### Table of electron affinity, ionisation energy and band gap for films that contain selenium

We calculated the electron affinity, ionisation energy and band gap of 7 films that contain selenium with PBEsol. The calculations were run in VASP. The results are in the table. The crystal structures were relaxed with r2SCAN before these calculations.

```
crystal             crystal structure   film  electron affinity (eV)  ionisation energy (eV)  band gap (eV)
Cd3Hg2Se2S3(11-20)                R3m  8.6 Å                   4.579                   5.678            1.1
HfSe2(001)                     P2_1/c  9.9 Å                   4.368                   5.333            1.0
MgCdSe2(11-20)                    R3m  8.6 Å                   4.065                   6.010            1.9
Pb7SeS6(100)                     C2/m  8.6 Å                   4.022                   4.657            0.6
Ge2SnTe2Se(11-20)                P3m1  4.2 Å                   3.953                   4.825            0.9
Cd3Se2S(100)                    I-4m2  4.3 Å                   3.876                   5.775            1.9
Pb5Se2S3(010)                    Immm  9.2 Å                   3.688                   4.550            0.9
```

The ionisation energy and the band gap tend to rise together. A crystal with a higher ionisation energy usually has a larger band gap too. An exception is Pb7SeS6(100). Its ionisation energy is higher than that of Pb5Se2S3(010), at 4.657 eV against 4.550 eV. Its band gap is smaller, though, at 0.6 eV against 0.9 eV.